Point defects in crystals that contain iron: gap between filled and empty levels and maximum atomic spin moment

Using LDA in CP2K, we calculated the gap between filled and empty levels and maximum atomic spin moment of 11 point defects in crystals that contain iron, and the results are listed below. Before these calculations, the crystal structures were relaxed with PBEsol.

<table>
<tr><th>crystal</th><th>crystal structure</th><th>defect</th><th>gap between filled and empty levels (eV)</th><th>max. spin moment of an atom (μB)</th></tr>
<tr><td>FeBO3</td><td>R-3c</td><td>B-on-Fe antisite, cell of 40 atoms</td><td>0.79</td><td>4.018</td></tr>
<tr><td>ScFeBi2O6</td><td>R3</td><td>Fe-on-Bi antisite (site 2 of 2), cell of 30 atoms</td><td>0.54</td><td>4.109</td></tr>
<tr><td>La3FeO6</td><td>Cmc2_1</td><td>4.17% N</td><td>0.47</td><td>3.896</td></tr>
<tr><td>AlFeAs2O6</td><td>R3m</td><td>As-on-Fe antisite, cell of 40 atoms</td><td>0.32</td><td>4.089</td></tr>
<tr><td>AlFeBi2O6</td><td>R3</td><td>Ge-doped, cell of 40 atoms</td><td>0.15</td><td>4.064</td></tr>
<tr><td>La2AlFeO6</td><td>R-3</td><td>La vacancy, cell of 39 atoms</td><td>0.08</td><td>4.036</td></tr>
<tr><td>Fe3PO7</td><td>R3m</td><td>7.14% F</td><td>0.00</td><td>4.136</td></tr>
<tr><td>Ga3Fe</td><td>P4_2/mnm</td><td>12.5% Mn</td><td>0.00</td><td>0.980</td></tr>
<tr><td>FePO3</td><td>R3m</td><td>P vacancy, cell of 39 atoms</td><td>0.00</td><td>3.921</td></tr>
<tr><td>FeSbO3</td><td>R3m</td><td>Sb vacancy, cell of 29 atoms</td><td>0.00</td><td>3.841</td></tr>
<tr><td>LaFeBi2O6</td><td>R3</td><td>Pb-doped, cell of 40 atoms</td><td>0.00</td><td>4.081</td></tr>
</table>

Knowing the gap between filled and empty levels of a crystal in this set tells you little about its maximum atomic spin moment.